### Table of densities of states near the Fermi level for crystals that contain copper

This exercise uses calculated data for 11 crystals that contain copper. The table gives densities of states near the Fermi level, obtained with PBEsol in FLEUR MaX-R8.1. The calculations do not produce the mean atomic mass. That value is fixed by the composition of each crystal.

```
crystal,mean atomic mass (u),DOS within 0.2 eV of the Fermi level (states/eV per atom)
CuPtGe2 (Pnnm),101,0.34
AlCuPtRu2 (I4mm),98,1.02
AlCuIr (half-Heusler),94,0.46
In2Ni2Cu (P3m1),82,0.57
NiCu2Sn (Heusler),76,0.42
CuSe (P4_2/mmc),71,0.34
ScCu (CsCl type),54,0.67
Al3NiCuRh (P4mm),51,0.31
Li2CuSn (F-43m),49,0.25
LiCuAgS2 (I-4m2),48,0.55
CuO (rock salt),40,0.71
```

We look for a trend between the density of states near the Fermi level and the mean atomic mass. This table shows none.